The 16 crystals that contain tantalum in this table are compared by elastic constant C13 and volume per atom. The calculations used rev-vdW-DF2 and were run in CP2K 2026.2. The mean atomic masses are determined by the formulas, not by the calculations.

| crystal | structure | mean atomic mass (u) | C13 (GPa) | volume per atom (Å³) |
|---|---|---|---|---|
| HfTaSe4 | P-6m2 | 112.55 | 10 | 23.2 |
| Ta2Si | antifluorite | 129.99 | 159 | 18.3 |
| TaWTe4 | P-6m2 | 145.86 | 11 | 27.3 |
| TaPt2 | I4/mmm | 190.37 | 182 | 16.2 |
| TaSe2 | CdI2 type | 112.96 | 15 | 22.2 |
| TaB2 | P6/mmm | 67.52 | 206 | 9.1 |
| TaMoS4 | P-6m2 | 67.52 | 11 | 18.5 |
| TaCdSe2 | P-6m2 | 112.83 | 13 | 23.7 |
| TaPtSnS6 | P3m1 | 76.34 | 20 | 20.4 |
| TaMoSe4 | P-6m2 | 98.80 | 15 | 21.7 |
| HfTaC2 | P4/mmm | 95.87 | 119 | 11.6 |
| HfTaGe2 | P4/mmm | 126.17 | 37 | 19.0 |
| TaAsF | P3m1 | 91.62 | 19 | 16.5 |
| TaMoSe2S2 | P-6m2 | 83.16 | 12 | 20.0 |
| TaNbN | P4/nmm | 95.95 | 184 | 13.0 |
| TaAs | I4_1md | 127.94 | 122 | 17.6 |

- As a rule, a larger volume per atom goes with a lower elastic constant C13, though not in every case.
- Compare TaSe2 (volume per atom 22.2 Å³, elastic constant C13 15 GPa) with TaMoS4 (volume per atom 18.5 Å³, elastic constant C13 11 GPa). The volume per atom is larger for TaSe2, but the elastic constant C13 is higher, contrary to the tendency.
- Likewise, Ta2Si has a larger volume per atom than HfTaC2 (18.3 Å³ versus 11.6 Å³), while the elastic constant C13 of Ta2Si is higher (159 GPa versus 119 GPa).
- The 5 crystals that contain selenium have a mean elastic constant C13 of 13 GPa. For the others the mean is 97 GPa.
- TaB2 has the highest elastic constant C13 in the table (206 GPa). The lowest elastic constant C13 is found for HfTaSe4 (10 GPa).